For 7 crystals of three elements, the elastic constant C44 and band gap were calculated with PW91, using Quantum ESPRESSO. The table collects the results. As a rule, PW91 gives band gaps below the measured ones.

\begin{tabular}{lrrr}
\hline
crystal & structure & C44 (GPa) & band gap (eV) \\
\hline
YNiBi & half-Heusler & 41.6 & 0.2 \\
ScNiBi & half-Heusler & 50.8 & 0.2 \\
CaTiO3 & cubic perovskite & 95.7 & 1.9 \\
PbTiO3 & cubic perovskite & 98.0 & 1.7 \\
SrTiO3 & cubic perovskite & 109.9 & 1.8 \\
BaTiO3 & cubic perovskite & 120.8 & 1.8 \\
Ti4C3N & Pm-3m & 189.6 & 0.0 \\
\hline
\end{tabular}

For these crystals, the band gap and the elastic constant C44 appear unrelated.